# Density of states near the Fermi level and volume per atom of crystals that contain titanium

Here are 12 crystals that contain titanium together with their density of states near the Fermi level and volume per atom. These values are calculated, not measured: the method is r2SCAN, and the program is the unnamed code. Note the difference in kind here: the mean atomic mass comes from the formula alone, not from the calculations.

```
crystal             mean atomic mass (u)  DOS within 0.2 eV of the Fermi level (states/eV per atom)  volume per atom (Å³)
Hf3TiN4 (P-6m2)                    79.92                                                       0.28                 11.12
TiAlMoC (P-3m1)                    45.70                                                       0.29                 13.48
Ti2CN (P4/mmm)                     30.44                                                       0.30                  9.78
ZrTiNbN3 (Imm2)                    45.67                                                       0.38                 10.80
Hf2TiTaN2 (Amm2)                  102.30                                                       0.39                 14.08
Ti2Pt3Ir3B2 (P4mm)                127.93                                                       0.44                 14.47
HfTi2MoN4 (P4mm)                   53.28                                                       0.48                 10.24
TiAl (Pnma)                        37.42                                                       0.57                 16.05
TiVZn6 (P4/mmm)                    61.39                                                       0.60                 14.03
TiZnPt2 (Heusler)                 125.85                                                       0.61                 14.96
TiNbB (P3m1)                       50.53                                                       0.68                 14.49
TiNb2Mo3 (P4/mmm)                  86.92                                                       1.09                 16.36
```

The highest density of states near the Fermi level in the table belongs to TiNb2Mo3 (1.09 states/eV per atom). The lowest belongs to Hf3TiN4 (0.28 states/eV per atom). In most rows, the density of states near the Fermi level is higher when the volume per atom is larger. This is a tendency rather than a strict rule. Compare TiAlMoC and HfTi2MoN4. TiAlMoC has the larger volume per atom, 13.48 Å³ against 10.24 Å³. But its density of states near the Fermi level, 0.29 states/eV per atom, is lower than the 0.48 states/eV per atom of HfTi2MoN4. Likewise, compare Hf3TiN4 with Ti2CN. Although Hf3TiN4 has the larger volume per atom of the two (11.12 Å³ against 9.78 Å³), its density of states near the Fermi level is lower (0.28 states/eV per atom against 0.30 states/eV per atom). The mean density of states near the Fermi level is 0.72 states/eV per atom for the 3 crystals that contain niobium and 0.44 states/eV per atom for those that do not.